Table of distance to the site's neighbours and change in volume per atom for point defects in crystals that contain titanium

For 12 point defects in crystals that contain titanium, we worked out the distance to the site's neighbours and change in volume per atom. The method was rev-vdW-DF2, and the program was VASP. The table shows the values.

```
crystal,crystal structure,defect,mean distance to neighbours (Å),change in volume (%)
Ti,P6/mmm,11.1% Sc,2.9017,3.316
TiCl3,P6_3/mcm,25% Zr,2.5066,3.055
Ti2TeSe2S,P3m1,"Sb-doped, cell of 24 atoms",2.9150,2.066
TiS3,P2_1/m,"Bi-doped, cell of 32 atoms",2.5226,1.933
TiPtS4,P-3m1,"Ta-doped, cell of 24 atoms",2.4709,1.107
TiSnSe2S2,P3m1,"Cl-doped, cell of 24 atoms",2.7564,0.809
Zr2TiVS8,P-3m1,"As-doped, cell of 36 atoms",2.5812,-0.497
TiMoSe4,P-6m2,"V-doped, cell of 24 atoms",2.5088,-0.580
HfTiTe2Se2,Pm,"Cl-doped, cell of 24 atoms",2.6329,-0.932
TiSn2Se2S4,P3m1,12.5% Al,2.5215,-1.327
ZrHfTi2Se8,P3m1,12.5% P,2.4842,-2.248
HfTiSe4,P-3m1,25% Cl,2.6221,-3.768
```

In this table, the change in volume per atom and the distance to the site's neighbours do not seem to be related. We split the table into two groups. The 3 crystals that contain hafnium have a mean change in volume per atom of −2.316 %. The others average 1.098 %. The largest change in volume per atom belongs to Ti with 11.1% Sc, with 3.316 %. The smallest change in volume per atom belongs to HfTiSe4 with 25% Cl, with −3.768 %.